This table collects minimum optical phonon frequency and Poisson's ratio for 18 crystals that contain aluminium, each calculated with PET-OMat-S in UPET.

| crystal | structure | min. optical phonon at Γ (cm⁻¹) | Poisson's ratio |
|---|---|---|---|
| ScAl2In2N5 | C2/m | -213.1 | 0.2493 |
| AlGa2InSb4 | Pmm2 | 39.6 | 0.2578 |
| AlIrWMo | Pmmm | 49.6 | 0.3279 |
| Al5In3Au4 | P-42m | 52.0 | 0.3644 |
| TaAl10Cu | R-3 | 60.2 | 0.3429 |
| AlCd2O4 | spinel | 65.4 | 0.3877 |
| AlGa4As5 | Cm | 67.3 | 0.2367 |
| Al5As2N3 | I-4m2 | 78.4 | 0.3172 |
| RbAlC2O6 | R-3 | 86.6 | 0.2600 |
| LiAlCo4Se8 | F-43m | 98.0 | 0.3360 |
| NbAl6W | P4/mmm | 114.4 | 0.2512 |
| AlNi2Ge | Heusler | 137.3 | 0.3808 |
| AlNi2W | Heusler | 139.2 | 0.4029 |
| TiAl6W | C2/m | 147.9 | 0.2080 |
| AlCuAg | half-Heusler | 160.1 | 0.4676 |
| AlNi | R-3m | 193.0 | 0.3276 |
| HfAlCu | half-Heusler | 203.7 | 0.2749 |
| Al2CoRu | Heusler | 209.3 | 0.2563 |

Across these crystals, knowing the minimum optical phonon frequency says little about the Poisson's ratio. Split by whether they contain indium, the crystals differ in mean minimum optical phonon frequency: -40.5 cm⁻¹ for those 3, 120.7 cm⁻¹ for the others. The highest minimum optical phonon frequency in the table belongs to Al2CoRu, at 209.3 cm⁻¹, and the lowest to ScAl2In2N5, at -213.1 cm⁻¹.

Phonon frequencies are listed below, with imaginary frequencies shown as negative values. A structure with any of these is not stable in the form given.